## Crystals that contain fluorine: volume per atom, density and formation energy

For 7 crystals that contain fluorine, volume per atom, density and formation energy were computed with UPET at the PET-MAD-S 1.6 level and are collected below. These results do not establish that every crystal listed can be made, and some are known only from calculations.

```
crystal	volume per atom (Å³)	density (g/cm³)	formation energy (eV/atom)
NaAuF4 (I4/mcm)	13.71	5.97	-1.9216
TiZnF6 (R-3)	12.93	3.65	-3.3035
SrLiAlF6 (P312)	12.71	3.42	-3.8888
NaMgF3 (Pnma)	11.09	3.12	-3.5412
La2BiClF2 (P4mm)	22.73	6.82	-2.9602
ScInAu2F6 (Fm-3m)	14.96	7.41	-2.1914
K2PbIF6 (Fm-3m)	24.49	3.57	-2.0750
```

With 24.49 Å³, the volume per atom of K2PbIF6 is the largest in the set. At the other end, NaMgF3 has 11.09 Å³. A higher formation energy mostly goes with a larger volume per atom, though not in every case. An exception is NaAuF4, whose formation energy of -1.9216 eV/atom exceeds that of La2BiClF2 (-2.9602 eV/atom), yet whose volume per atom (13.71 Å³) is smaller than that of La2BiClF2 (22.73 Å³).